Results table: Fermi velocity and density of states near the Fermi level of crystals of space group Cmcm

Calculated with rSCAN in VASP, the Fermi velocity and density of states near the Fermi level of 8 crystals of space group Cmcm are collected in the table below. Before these calculations, all structures were relaxed using r2SCAN. Mean atomic masses were derived from the formulas, not obtained from the calculations.

| crystal | mean Fermi velocity (×10⁵ m/s) | DOS within 0.2 eV of the Fermi level (states/eV per atom) | mean atomic mass (u) |
|---|---|---|---|
| ZrNi | 3.5 | 0.574 | 74.96 |
| HfAl | 5.2 | 0.518 | 102.74 |
| NbSi | 5.4 | 0.512 | 60.50 |
| HfPt | 4.4 | 0.435 | 186.79 |
| ZrPt | 4.7 | 0.407 | 143.15 |
| TiSi | 3.4 | 0.357 | 37.98 |
| ZrSi | 5.1 | 0.267 | 59.65 |
| HfSi | 5.5 | 0.244 | 103.29 |

The highest Fermi velocity in the table belongs to HfSi (5.5 ×10⁵ m/s), the lowest to TiSi (3.4 ×10⁵ m/s). There is no evident trend linking density of states near the Fermi level to Fermi velocity in the data below. Fermi velocity increases at every step of the series TiSi 3.4 ×10⁵ m/s, ZrSi 5.1 ×10⁵ m/s, HfSi 5.5 ×10⁵ m/s, where a single element moves down its group.